# Densities of states near the Fermi level of crystals of three elements

Collected here are 17 crystals of three elements together with their densities of states near the Fermi level, as calculated in VASP 6.6.1 with PBE+rVV10L. Before these calculations, the structures were relaxed with PBEsol, which is not the method used for the values themselves. Only the mean atomic mass is not a calculated result. It is obtained from the formula.

\begin{tabular}{lrr}
\hline
crystal & mean atomic mass (u) & DOS within 0.2 eV of the Fermi level (states/eV per atom) \\
\hline
Sc2AlBi3 (P-6m2) & 124.0 & 0.36 \\
Ni2BiAs (P-6m2) & 100.3 & 0.60 \\
CuAg2Sn (P3m1) & 99.5 & 0.34 \\
SiGe2Pb (R3m) & 95.1 & 0.14 \\
Cd2PbS3 (Cmmm) & 88.0 & 0.10 \\
SrRuSe3 (Imma) & 85.1 & 0.87 \\
Sc2AlSb3 (P-6m2) & 80.4 & 0.32 \\
ZrHfN2 (Pmmn) & 74.4 & 0.27 \\
HfVSi2 (P2\_1/m) & 71.4 & 0.59 \\
Mn3Zn4Fe (P4/mmm) & 60.3 & 0.63 \\
CrFeGe (P-62m) & 60.2 & 0.82 \\
YScFe4 (F-43m) & 59.5 & 0.82 \\
BeGeAs2 (R3m) & 57.9 & 0.05 \\
LaFeO3 (cubic perovskite) & 48.6 & 0.50 \\
AlAsS4 (Cmmm) & 38.4 & 0.47 \\
Sc2AlP3 (P-6m2) & 35.0 & 0.19 \\
Li4RhH4 (I4/m) & 15.0 & 0.14 \\
\hline
\end{tabular}

For these crystals, there is no evident connection between the density of states near the Fermi level and the mean atomic mass. If we separate the 4 crystals that contain iron from the rest, their mean density of states near the Fermi level is 0.69 states/eV per atom, compared with 0.34 states/eV per atom for the rest. Among these crystals, BeGeAs2 has the lowest density of states near the Fermi level, 0.05 states/eV per atom, and SrRuSe3 the highest, 0.87 states/eV per atom.